# Table of density, degree of spin polarisation near the Fermi level and mean nearest-neighbour distance for crystals that contain oxygen

Using VASP with r2SCAN, we computed density, degree of spin polarisation near the Fermi level and mean nearest-neighbour distance for 6 crystals that contain oxygen. The values follow.

| crystal | density (g/cm³) | degree of spin polarisation (%) | mean nearest-neighbour distance (Å) |
|---|---|---|---|
| BaY2FeO6 (R-3) | 5.232 | 100.0 | 2.088 |
| Sr2TiVO6 (P4/mmm) | 5.260 | 99.5 | 2.094 |
| ZnCuO2 (I4_1/amd) | 6.979 | 98.5 | 2.051 |
| SrCaRu2O6 (I-42m) | 5.987 | 95.6 | 2.059 |
| NiBiO3 (Imma) | 9.391 | 77.9 | 2.040 |
| VO (rock salt) | 6.130 | 64.4 | 2.085 |

Of all entries, Sr2TiVO6 has the largest mean nearest-neighbour distance, at 2.094 Å, and NiBiO3 the smallest, at 2.040 Å. A higher density mostly goes with a smaller mean nearest-neighbour distance. Compared with BaY2FeO6, Sr2TiVO6 has a higher density (5.260 g/cm³, 5.232 g/cm³) and still a larger mean nearest-neighbour distance (2.094 Å, 2.088 Å).